The following table gathers 16 films that contain silver. For each of them, the mean nearest-neighbour distance, surface energy and work function were obtained by calculation with PBEsol in GPAW.

| crystal | crystal structure | film | mean nearest-neighbour distance (Å) | surface energy (J/m²) | work function (eV) |
|---|---|---|---|---|---|
| Al2CoAg(110) | P4mm | 4.5 Å | 2.449 | 1.28 | 4.57 |
| GaCoAgSb(100) | Pmn2_1 | 7.8 Å | 2.454 | 0.98 | 4.30 |
| GaCoAgAu(110) | P4mm | 6.1 Å | 2.505 | 1.27 | 4.73 |
| AlCuAg2(010) | Cm | 7.4 Å | 2.555 | 1.42 | 4.39 |
| CuAgSn(100) | I4/mmm | 4.1 Å | 2.572 | 0.92 | 4.34 |
| Cu3AgPt2(010) | Amm2 | 5.5 Å | 2.597 | 1.82 | 4.98 |
| TiAl5AgW2(010) | Fmm2 | 13.5 Å | 2.619 | 1.84 | 4.49 |
| AgBiS2(11-20) | R-3m | 6.0 Å | 2.635 | 0.65 | 4.51 |
| ScAgGe(10-10) | P-62m | 13.8 Å | 2.665 | 1.49 | 3.91 |
| Li2ScAg2(110) | C2/m | 10.4 Å | 2.677 | 1.04 | 2.77 |
| InAgAu(110) | half-Heusler | 6.8 Å | 2.716 | 0.81 | 4.31 |
| LiCdAg2(110) | Heusler | 6.9 Å | 2.719 | 0.90 | 4.05 |
| Mn2AgPdAs2(001) | P-4m2 | 6.5 Å | 2.723 | 0.72 | 4.21 |
| AgAu(010) | Pmmn | 8.1 Å | 2.842 | 1.14 | 4.66 |
| ScAg(110) | CsCl type | 14.4 Å | 2.852 | 1.28 | 3.69 |
| ZrAg(100) | P4/nmm | 5.2 Å | 2.864 | 1.82 | 3.63 |

In this set of crystals, knowing the surface energy tells us little about the mean nearest-neighbour distance. The two show no clear connection. Averaged over the 3 crystals that contain aluminium, the surface energy comes to 1.51 J/m², compared with 1.14 J/m² for the rest. The surface energy spans a range from 0.65 J/m² for AgBiS2(11-20) up to 1.84 J/m² for TiAl5AgW2(010).